All 16 titanium vacancies in the table were run with PBEsol in VASP, and the columns give density of states near the Fermi level and defect formation energy.

```
crystal	crystal structure	defect	DOS within 0.4 eV of the Fermi level (states/eV per atom)	defect formation energy (eV)
Ti2CN	P4/mmm	Ti vacancy (next to 2 C and 4 N), cell of 31 atoms	0.247	5.68
Ti3NbC2	Imm2	Ti vacancy (site 1 of 3), cell of 23 atoms	0.595	4.50
ZrHfTi2Si8	C222	Ti vacancy, cell of 35 atoms	0.390	4.38
Ti2Nb2CN3	Cmmm	Ti vacancy, cell of 31 atoms	0.337	3.62
HfTiN2	Pmmn	Ti vacancy, cell of 31 atoms	0.351	3.29
TiWSi4	F222	Ti vacancy, cell of 35 atoms	0.319	3.17
Ti2NiPdSi4	Pm	Ti vacancy (11-fold site), cell of 31 atoms	0.433	2.41
Hf2Ti5IrSi8	Pm	Ti vacancy (site 4 of 5), cell of 31 atoms	0.450	2.38
TiNbRu2	P4/mmm	Ti vacancy, cell of 31 atoms	0.582	2.10
Ti2NbAl5	Pmm2	Ti vacancy (next to 10 Al and 2 Ti), cell of 31 atoms	0.576	2.02
Ti3Al8Mo	Imm2	Ti vacancy (site 1 of 3), cell of 23 atoms	0.525	1.99
Ti2Ag2SiGe	Pmn2_1	Ti vacancy (7-fold site), cell of 23 atoms	0.659	1.92
TiAl4Mo	Amm2	Ti vacancy, −1% biaxial strain in the (010) plane, cell of 35 atoms	0.603	1.86
Ti3Al5	Pmmm	Ti vacancy (next to 10 Al and 2 Ti), cell of 31 atoms	0.627	0.99
BaTi2Sb2S	P4/mmm	Ti vacancy, cell of 23 atoms	0.768	0.62
TiSi	Cmmm	Ti vacancy, +0.8% biaxial strain in the (010) plane, cell of 31 atoms	0.644	0.34
```

For the Ti vacancy in Ti2CN the density of states near the Fermi level is 0.247 states/eV per atom, the lowest in the set, whereas the Ti vacancy in BaTi2Sb2S reaches 0.768 states/eV per atom, the highest. There is a tendency for defect formation energy and density of states near the Fermi level to move in opposite directions: where the defect formation energy is higher, the density of states near the Fermi level is usually lower.

Not every crystal follows the trend. For the Ti vacancy in Ti3NbC2 the defect formation energy is 4.50 eV, higher than the 2.41 eV of the Ti vacancy in Ti2NiPdSi4, and still its density of states near the Fermi level (0.595 states/eV per atom) is higher than that of the Ti vacancy in Ti2NiPdSi4 (0.433 states/eV per atom). Another case that goes against the trend is the Ti vacancy in ZrHfTi2Si8 versus the Ti vacancy in TiWSi4. The Ti vacancy in ZrHfTi2Si8 has the higher defect formation energy (4.38 eV against 3.17 eV), yet its density of states near the Fermi level of 0.390 states/eV per atom is higher than the 0.319 states/eV per atom of the Ti vacancy in TiWSi4. Mean density of states near the Fermi level: 0.312 states/eV per atom for the 3 crystals that contain nitrogen, 0.552 states/eV per atom for all the others.

Each defect is neutral, and the energies assume atoms are exchanged with the pure elements.